For each of 12 crystals that contain ruthenium, the workflow calculated the formation energy, degree of spin polarisation near the Fermi level and net spin moment per atom with PBE, using GPAW. The results are collected in the following table.

| crystal | formation energy (eV/atom) | degree of spin polarisation (%) | net moment per atom (μB) |
|---|---|---|---|
| FeRuP (Amm2) | −0.38 | 5.0 | 0.7 |
| Sr2RuSnO6 (Fm-3m) | −1.91 | 93.8 | 0.2 |
| Co3Ni3Ru2 (P4mm) | 0.14 | 7.3 | 1.0 |
| Sr2RuSnO6 (I4/m) | −1.94 | 99.7 | 0.2 |
| CoNi2Ru (Cc) | 0.10 | 31.4 | 0.8 |
| CoRu (Cmmm) | 0.38 | 17.3 | 1.2 |
| BaSrHfRuO6 (F-43m) | −2.53 | 97.3 | 0.2 |
| Co2CuRu3 (Pm) | 0.22 | 18.2 | 0.5 |
| CoRuSiGe (P4mm) | −0.28 | 16.0 | 0.2 |
| Co3Ru (C2/m) | 0.15 | 17.3 | 1.0 |
| KLaRu2O6 (P4/mmm) | −1.69 | 11.8 | 0.1 |
| Co7Ru (Amm2) | 0.06 | 30.4 | 1.4 |

Across the table, crystals with a larger net spin moment per atom mostly have a higher formation energy as well, although the link is not strict. The comparison between Co7Ru and Co2CuRu3 departs from this pattern, since Co7Ru has the larger net spin moment per atom, 1.4 μB against 0.5 μB, while its formation energy is lower, 0.06 eV/atom against 0.22 eV/atom. Among all entries, CoRu shows the highest formation energy and BaSrHfRuO6 the lowest formation energy, with values of 0.38 eV/atom and −2.53 eV/atom respectively.